For 9 crystals of three elements, the maximum zone-centre phonon frequency without LO shift, formation energy, minimum optical phonon frequency and effective hole mass were calculated with PBE in CP2K 2026.2 and are given in the table.

| crystal | max. phonon at Γ, no LO shift (cm⁻¹) | formation energy (eV/atom) | min. optical phonon at Γ (cm⁻¹) | hole mass (mₑ) |
|---|---|---|---|---|
| ScTaO4 (Cmmm) | 794.41 | -3.204 | -53.89 | 2.11 |
| Al2GaN3 (P3m1) | 762.45 | -1.105 | 163.44 | 0.70 |
| B2TeS2 (I4_1md) | 760.79 | -0.176 | 94.01 | 0.79 |
| Al2CS (R3m) | 718.65 | -0.502 | 149.90 | 0.48 |
| LuTaO4 (P-4m2) | 649.49 | -3.066 | -161.97 | 1.46 |
| Sr2Br2O (Cmmm) | 380.24 | -2.275 | -30.66 | 1.47 |
| Hf2As2S (P-3m1) | 263.45 | -0.811 | 40.31 | 0.27 |
| KAgBr2 (P-3m1) | 139.38 | -1.104 | 46.00 | 1.18 |
| KAuBr2 (P-3m1) | 133.77 | -0.806 | 12.25 | 1.01 |

Crystals with a higher minimum optical phonon frequency tend to have a smaller effective hole mass. The tendency does not hold for Al2GaN3 and Hf2As2S. Although Al2GaN3 has a higher minimum optical phonon frequency, 163.44 cm⁻¹ against 40.31 cm⁻¹, its effective hole mass of 0.70 mₑ is larger than the 0.27 mₑ of Hf2As2S. The phonon frequencies are tabulated with imaginary values written as negative numbers. A structure with an imaginary frequency is not stable in this form.